**Calculated longitudinal speed of sound, density and Debye temperature of crystals of space group Cm**

For 13 crystals of space group Cm, the longitudinal speed of sound, density and Debye temperature given here were calculated with MACE-MPA-0, using MACE.

| crystal | longitudinal speed of sound (km/s) | density (g/cm³) | elastic Debye temperature (K) |
|---|---|---|---|
| In3AuSn | 2.4 | 8.601 | 108 |
| BiSb3Te4Se2 | 2.3 | 6.164 | 131 |
| Zn2CdHgS4 | 4.1 | 5.103 | 238 |
| AlGa5In2As8 | 4.4 | 4.980 | 266 |
| NiCu4Ag | 4.6 | 9.068 | 318 |
| Al3Ga4As7 | 5.2 | 4.457 | 321 |
| AlGa2InS6 | 5.0 | 3.796 | 324 |
| Al8In2Sb2As3P5 | 5.6 | 3.697 | 341 |
| MgZnCdO3 | 5.4 | 5.030 | 346 |
| ScInO3 | 6.0 | 5.306 | 392 |
| Mg2GeSnO6 | 6.3 | 4.572 | 481 |
| Mg3Zn3Al3GaO12 | 7.3 | 4.188 | 523 |
| MgBe3O4 | 9.9 | 2.865 | 880 |

At 9.068 g/cm³, the density of NiCu4Ag is the highest listed here. The lowest value, 2.865 g/cm³, is that of MgBe3O4. As a rule, though with some exceptions, the crystals with the higher longitudinal speeds of sound have the lower densities. ScInO3 goes against this trend. Its longitudinal speed of sound is higher than that of AlGa2InS6, 6.0 km/s against 5.0 km/s. Yet its density is higher, 5.306 g/cm³ against 3.796 g/cm³. The tendency is broken again by NiCu4Ag and BiSb3Te4Se2. With 4.6 km/s, the longitudinal speed of sound of NiCu4Ag is higher than the 2.3 km/s of BiSb3Te4Se2, whereas its density is higher, at 9.068 g/cm³ compared with 6.164 g/cm³. Averaged over the 5 crystals that contain aluminium, the density is 4.224 g/cm³, compared with 5.839 g/cm³ for the rest.